**Table of surface energy and density of states near the Fermi level for films that contain silicon**

Listed are 8 films that contain silicon with their surface energy and density of states near the Fermi level, each calculated with PBE in VASP.

```
crystal           crystal structure   film  surface energy (J/m²)  DOS within 0.2 eV of the Fermi level (states/eV per atom)
Si5C3(11-20)                    R3m  6.4 Å                  1.446                                                      0.230
TiSiGe(001)                    P2/c  9.1 Å                  1.595                                                      0.589
ZrSi2(110)                     Fddd  4.4 Å                  1.698                                                      0.430
CoNiSiGe(010)                P2_1/m  9.7 Å                  1.734                                                      0.498
HfTiSi4(001)                   P2/c  9.1 Å                  1.743                                                      0.487
ScNbSi2(010)                 Pmc2_1  5.2 Å                  1.914                                                      0.969
MoSi(001)                     P2_13  4.9 Å                  2.056                                                      0.618
Ti3Co2NiSi3(110)               Amm2  7.0 Å                  2.534                                                      0.879
```

In the table, the highest density of states near the Fermi level belongs to ScNbSi2(010) (0.969 states/eV per atom) and the lowest density of states near the Fermi level to Si5C3(11-20) (0.230 states/eV per atom). As a tendency, crystals whose density of states near the Fermi level is higher also have a higher surface energy. The tendency does not hold for TiSiGe(001) and HfTiSi4(001): the density of states near the Fermi level of TiSiGe(001) is higher (0.589 states/eV per atom against 0.487 states/eV per atom), but its surface energy, 1.595 J/m², is lower than that of HfTiSi4(001), 1.743 J/m².